Survey of crystals that contain zinc: shear modulus, elastic constant C33 and bulk modulus

For 10 crystals that contain zinc, the shear modulus, elastic constant C33 and bulk modulus were calculated with PET-MAD-S 1.6, using UPET 0.3.1. The table collects the results.

| crystal | structure | shear modulus (GPa) | C33 (GPa) | bulk modulus (GPa) |
|---|---|---|---|---|
| ZnCN2 | R-3m | 37.2 | 382 | 119.13 |
| K2CaZnF6 | P4/mmm | 28.4 | 133 | 62.36 |
| Zn5HgTe4Se2 | P3m1 | 22.5 | 100 | 48.12 |
| Cu2ZnSnS4 | I-42m | 29.0 | 98 | 72.72 |
| Zn4Te3Se | R3m | 25.1 | 95 | 49.62 |
| K2ZnCl2F2 | I4/mmm | 11.2 | 81 | 27.65 |
| ZnSnSbAs | R3m | 24.8 | 79 | 47.09 |
| ZnCdTe2 | P-4m2 | 18.5 | 61 | 42.33 |
| ZnCd2Te3 | I-4m2 | 16.3 | 56 | 40.66 |
| Zn3Te2S | I4/mmm | 26.3 | 42 | 42.54 |

The elastic constant C33 ranges from 42 GPa for Zn3Te2S to 382 GPa for ZnCN2. As a rule, though not without exceptions, a higher bulk modulus goes with a higher elastic constant C33 in this table.

Compare Zn3Te2S with K2ZnCl2F2: a higher bulk modulus for Zn3Te2S (42.54 GPa against 27.65 GPa) comes with a lower elastic constant C33 (42 GPa against 81 GPa). Averaged over the 5 crystals that contain tellurium, the elastic constant C33 is 71 GPa. For the remaining crystals it is 155 GPa.